Calculated density of states near the Fermi level and surface energy of films with (001) faces

For 10 films with (001) faces, the table gives the density of states near the Fermi level and surface energy. These are calculated values, obtained with LDA in SIESTA.

```
crystal         crystal structure    film  DOS within 0.2 eV of the Fermi level (states/eV per atom)  surface energy (J/m²)
NiSi(001)                    Pnma  11.3 Å                                                      0.362                    2.5
MnAu2(001)                 I4/mmm   4.3 Å                                                      0.481                    2.0
PtMo(001)                    Pmma  14.7 Å                                                      0.796                    2.8
TaC(001)                rock salt   4.5 Å                                                      0.329                    2.3
Pt2Mo(001)                   Immm   8.3 Å                                                      0.895                    3.1
Ni3Sn2Sb2(001)               C2/m  15.1 Å                                                      0.449                    1.1
Ni3Sn4(001)                  C2/m  14.9 Å                                                      0.546                    1.3
Al2Ni(001)                   Immm  12.0 Å                                                      0.481                    1.8
Ba2IrO4(001)               I4/mmm   6.5 Å                                                      0.490                    0.7
LiZn(001)                   Fd-3m   4.5 Å                                                      0.386                    1.3
```

Of all the crystals in the table, Pt2Mo(001) has the highest density of states near the Fermi level, 0.895 states/eV per atom, and TaC(001) the lowest, 0.329 states/eV per atom. We find no clear connection between the surface energy and the density of states near the Fermi level of these crystals.